For 9 crystals that contain palladium, I ran PET-OMat-S calculations in UPET and collected the elastic constant C13, elastic constant C11, elastic constant C44 and elastic constant C12 in the table below.

| crystal | structure | C13 (GPa) | C11 (GPa) | C44 (GPa) | C12 (GPa) |
|---|---|---|---|---|---|
| Al4PdIr | P4/mmm | 74.02 | 229.3 | 47 | 31.3 |
| NiPd2PtSi2 | P3m1 | 129.94 | 262.9 | 62 | 152.6 |
| Nb6PdPt | P4/mmm | 159.19 | 256.5 | 48 | 136.6 |
| Mg2Pd | P6_222 | 39.45 | 110.1 | 16 | 47.2 |
| Mn3Pd | P-6m2 | -22.00 | 135.9 | 70 | -48.5 |
| NiPd5Te6 | P-3m1 | 68.19 | 121.6 | 19 | 83.5 |
| Mg6AuPd | P4/mmm | 53.10 | 62.7 | 44 | 56.9 |
| In2Pd3 | R-3m | 65.64 | 179.6 | 10 | 96.6 |
| Mn3CoNiPd | P4mm | 158.40 | 193.2 | 95 | 119.7 |

There is a tendency for the elastic constant C12 to be higher where the elastic constant C13 is higher. An exception to this is Al4PdIr compared with Mg6AuPd. Its elastic constant C13 is higher (74.02 GPa against 53.10 GPa), and still its elastic constant C12 (31.3 GPa) is lower than that of Mg6AuPd (56.9 GPa). Mn3Pd sits at the low end with an elastic constant C13 of -22.00 GPa, and Nb6PdPt at the high end with 159.19 GPa.